I ran PBE+D3 calculations in SIESTA on 10 point defects in crystals that contain oxygen, and the table below collects their maximum atomic spin moment and maximum gap near the Fermi level. Before these calculations, all structures were relaxed with PBEsol.

| crystal | crystal structure | defect | max. spin moment of an atom (μB) | max. gap near the Fermi level (eV) |
|---|---|---|---|---|
| ZnCdSiO4 | I2_12_12_1 | Al-doped, cell of 28 atoms | 0.181 | 2.13 |
| Mg3ZnO4 | C2/m | Mg vacancy (site 1 of 2), cell of 31 atoms | 0.244 | 3.41 |
| Mg2P2O7 | C2/m | 16.7% Ge | 0.292 | 5.06 |
| AlGaO3 | R3c | Ge-doped, cell of 40 atoms | 0.295 | 2.92 |
| MgZnO2 | P3m1 | Zn vacancy, −4.5% biaxial strain in the (0001) plane, cell of 35 atoms | 0.331 | 2.13 |
| InGaZnO4 | R3m | In vacancy, cell of 27 atoms | 0.528 | 1.50 |
| GeSn3O8 | Immm | Sn vacancy (site 2 of 2), cell of 23 atoms | 0.644 | 0.74 |
| SnO2 | P4_2/mnm | Sn vacancy, cell of 23 atoms | 0.677 | 0.94 |
| GeO2 | P3_121 | N-doped, cell of 27 atoms | 0.780 | 1.57 |
| La2O3 | P6/mmm | N-doped, +2% biaxial strain in the (0001) plane, cell of 30 atoms | 0.877 | 0.57 |

- The maximum gap near the Fermi level is largest for Mg2P2O7 with 16.7% Ge and smallest for N-doped La2O3, at 5.06 eV and 0.57 eV respectively.
- On the whole, a larger maximum gap near the Fermi level mostly comes with a smaller maximum atomic spin moment here.
- I note an exception in Mg2P2O7 with 16.7% Ge and Al-doped ZnCdSiO4. The maximum gap near the Fermi level is 5.06 eV for Mg2P2O7 with 16.7% Ge and 2.13 eV for Al-doped ZnCdSiO4, and the maximum atomic spin moment is 0.292 μB and 0.181 μB, so the maximum atomic spin moment of Mg2P2O7 with 16.7% Ge is larger.
- The crystals that contain magnesium, 3 in number, average 3.53 eV in maximum gap near the Fermi level, while the rest average 1.48 eV.